Films with (11-20) faces and their calculated electron affinity, ionisation energy and band gap

Using GPAW 26.7.0 with HSE06@PBE, the electron affinity, ionisation energy and band gap were calculated for 9 films with (11-20) faces, and the results are collected below. All calculations start from geometries previously relaxed with r2SCAN.

\begin{tabular}{lrrrrr}
\hline
crystal & crystal structure & film & electron affinity (eV) & ionisation energy (eV) & band gap (eV) \\
\hline
BaNa2S2(11-20) & P-3m1 & 11.4 Å & 1.78 & 5.06 & 3.3 \\
NaYS2(11-20) & R-3m & 9.8 Å & 2.35 & 5.39 & 3.0 \\
LaLuO3(11-20) & P3m1 & 3.7 Å & 1.37 & 5.75 & 4.4 \\
AlBN2(11-20) & R3m & 8.5 Å & 2.12 & 5.96 & 3.8 \\
MgCd2Te2Se(11-20) & P3m1 & 8.9 Å & 3.54 & 5.97 & 2.4 \\
GaAlP2(11-20) & P3m1 & 9.6 Å & 3.66 & 6.07 & 2.4 \\
CdHgS2(11-20) & R3m & 8.3 Å & 4.43 & 6.41 & 2.0 \\
AlInO3(11-20) & R3m & 9.7 Å & 3.98 & 6.92 & 2.9 \\
SrBi2O6(11-20) & P-31m & 5.6 Å & 5.95 & 8.42 & 2.5 \\
\hline
\end{tabular}

Of all entries, the band gap is largest for LaLuO3(11-20), at 4.4 eV, and smallest for CdHgS2(11-20), at 2.0 eV. Band gap and electron affinity broadly run against each other in this set, with a larger band gap usually matched by a smaller electron affinity. AlInO3(11-20) and MgCd2Te2Se(11-20) run against this tendency. The band gap of AlInO3(11-20) is larger (2.9 eV against 2.4 eV), yet its electron affinity is larger (3.98 eV against 3.54 eV).